### A table of substitution energy, change in volume per atom and maximum gap near the Fermi level for phosphorus-doped crystals

The table lists the substitution energy, change in volume per atom and maximum gap near the Fermi level of 7 phosphorus-doped crystals, which I calculated with PBE in VASP 6.6.1.

```json
[
  {"crystal": "CdCu2GeS4", "crystal structure": "Pmn2_1", "defect": "P-doped, cell of 32 atoms", "substitution energy (eV)": 1.1, "change in volume (%)": 0.17, "max. gap near the Fermi level (eV)": 0.342},
  {"crystal": "GaInN2", "crystal structure": "P3m1", "defect": "P-doped, cell of 36 atoms", "substitution energy (eV)": 1.6, "change in volume (%)": 3.36, "max. gap near the Fermi level (eV)": 0.422},
  {"crystal": "Ga3AlAs4", "crystal structure": "Amm2", "defect": "P-doped, cell of 32 atoms", "substitution energy (eV)": -0.1, "change in volume (%)": -0.77, "max. gap near the Fermi level (eV)": 0.512},
  {"crystal": "Si", "crystal structure": "diamond", "defect": "P-doped, cell of 32 atoms", "substitution energy (eV)": 0.2, "change in volume (%)": -0.86, "max. gap near the Fermi level (eV)": 0.593},
  {"crystal": "SrHfCO", "crystal structure": "R3m", "defect": "P-doped, cell of 28 atoms", "substitution energy (eV)": 5.0, "change in volume (%)": 3.79, "max. gap near the Fermi level (eV)": 0.700},
  {"crystal": "ScTa2AlO8", "crystal structure": "Imm2", "defect": "P-doped, cell of 36 atoms", "substitution energy (eV)": 8.4, "change in volume (%)": 3.03, "max. gap near the Fermi level (eV)": 0.750},
  {"crystal": "Al5GaAs6", "crystal structure": "Pmm2", "defect": "P-doped, cell of 24 atoms", "substitution energy (eV)": -0.2, "change in volume (%)": -1.04, "max. gap near the Fermi level (eV)": 1.457}
]
```

At the top of the range in change in volume per atom is P-doped SrHfCO with 3.79 %, at the bottom P-doped Al5GaAs6 with -1.04 %. The change in volume per atom and the substitution energy tend to go together: a larger change in volume per atom mostly comes with a higher substitution energy. An exception to this tendency: P-doped GaInN2 has a change in volume per atom of 3.36 %, above the 3.03 % of P-doped ScTa2AlO8, but its substitution energy (1.6 eV) is lower than that of P-doped ScTa2AlO8 (8.4 eV).